Calculated electronic permittivity and band gap of crystals that contain sodium

Listed here are the electronic permittivity and band gap of 15 crystals that contain sodium, as obtained from PBEsol calculations run in VASP. It should be remembered that not all of these crystals need be makeable. The calculations do not decide this, and some exist only on paper.

\begin{tabular}{lrrr}
\hline
crystal & structure & electronic relative permittivity & band gap (eV) \\
\hline
Na2In2SeS3 & Cm & 6.397 & 1.395 \\
KNaTaNbO6 & F-43m & 5.838 & 1.828 \\
NaLiTa2O6 & P4/mmm & 5.281 & 2.258 \\
NaSrLiGeS4 & I-4 & 4.966 & 2.362 \\
BaNa3LuSe4 & P-43m & 4.411 & 2.283 \\
Na3CaYSe4 & P-43m & 4.385 & 2.455 \\
NaYO2 & P6\_3/mmc & 3.665 & 1.949 \\
Na2HgI4 & P-42m & 3.553 & 1.939 \\
Cs2NaSbCl6 & Fm-3m & 3.245 & 2.967 \\
NaLi5Br2Cl4 & C2/m & 3.118 & 5.140 \\
Na4MgCdCl8 & P2/m & 2.879 & 3.983 \\
Na2WO4 & spinel & 2.859 & 4.936 \\
BaNa2MgP2O8 & P-3m1 & 2.840 & 5.001 \\
K2NaAlF6 & Fm-3m & 2.016 & 7.023 \\
NaPF6 & Fm-3m & 1.668 & 7.232 \\
\hline
\end{tabular}

There is a tendency for the electronic permittivity to be lower when the band gap is larger. The tendency does not hold for NaSrLiGeS4 and Na2HgI4. With 2.362 eV against 1.939 eV, NaSrLiGeS4 has the larger band gap, but with 4.966 against 3.553, its electronic permittivity is higher. The band gap ranges from 1.395 eV for Na2In2SeS3 to 7.232 eV for NaPF6. The 3 crystals that contain selenium have a mean band gap of 2.044 eV. For the others, the mean is 3.885 eV.